The table below collects the formation energy, density and lattice parameter a for 11 crystals with the zinc-blende structure that contain nitrogen, computed with PET-OMat-S in UPET. The mean atomic mass column isn't a calculated result, since it simply follows from the formula.

| crystal | formation energy (eV/atom) | density (g/cm³) | mean atomic mass (u) | a (Å) |
|---|---|---|---|---|
| BN | -1.27 | 3.5 | 12.4 | 3.622 |
| CoN | 0.05 | 6.3 | 36.5 | 4.249 |
| AlN | -1.45 | 3.2 | 20.5 | 4.402 |
| VN | -0.89 | 4.9 | 32.5 | 4.447 |
| GaN | -0.52 | 5.9 | 41.9 | 4.548 |
| TiN | -1.49 | 4.2 | 30.9 | 4.601 |
| WN | 0.09 | 13.0 | 98.9 | 4.658 |
| NbN | -0.71 | 6.5 | 53.5 | 4.788 |
| HfN | -1.53 | 10.8 | 96.2 | 4.906 |
| InN | 0.04 | 6.6 | 64.4 | 5.051 |
| GdN | -1.47 | 7.5 | 85.6 | 5.342 |

Broadly, crystals with a larger lattice parameter a also have a higher mean atomic mass, though not every pair follows this. One exception is InN against WN: InN has the larger lattice parameter a (5.051 Å against 4.658 Å), yet its mean atomic mass is lower, 64.4 u against 98.9 u. For BN 3.622 Å, AlN 4.402 Å, GaN 4.548 Å, InN 5.051 Å, where one element steps down a group, the lattice parameter a increases from each crystal to the next. If we look down the lattice parameter a column, GdN has the largest lattice parameter a, 5.342 Å, while BN has the smallest lattice parameter a, 3.622 Å.